The table below collects the longitudinal speed of sound, elastic constant C33, mean nearest-neighbour distance and minimum direct gap of 8 crystals of two elements, all of them calculated with r2SCAN+D3(BJ) in VASP.

```
crystal  structure  longitudinal speed of sound (km/s)  C33 (GPa)  mean nearest-neighbour distance (Å)  minimum direct gap (eV)
CuI       wurtzite                               3.391      92.68                                2.583                      1.8
InSb      wurtzite                               3.610      93.46                                2.821                      0.1
CuBr      wurtzite                               3.529      85.75                                2.425                      1.0
LiBr      wurtzite                               3.309      34.27                                2.508                      5.7
GaN       wurtzite                               7.611     382.48                                1.944                      2.4
Mg3Sb2       P-3m1                               4.332      90.95                                2.861                      1.8
LiI       wurtzite                               2.662      27.56                                2.748                      5.1
Mg3P2        P-3m1                               6.974     116.42                                2.563                      2.7
```

The elastic constant C33 broadly follows the longitudinal speed of sound, so that crystals whose longitudinal speed of sound is higher tend to have an elastic constant C33 that is higher too. Compare CuBr and CuI. Although the longitudinal speed of sound of CuBr is higher (3.529 km/s against 3.391 km/s), its elastic constant C33 (85.75 GPa) is lower than the 92.68 GPa of CuI. Among these crystals the longitudinal speed of sound is highest for GaN, at 7.611 km/s, and lowest for LiI, at 2.662 km/s.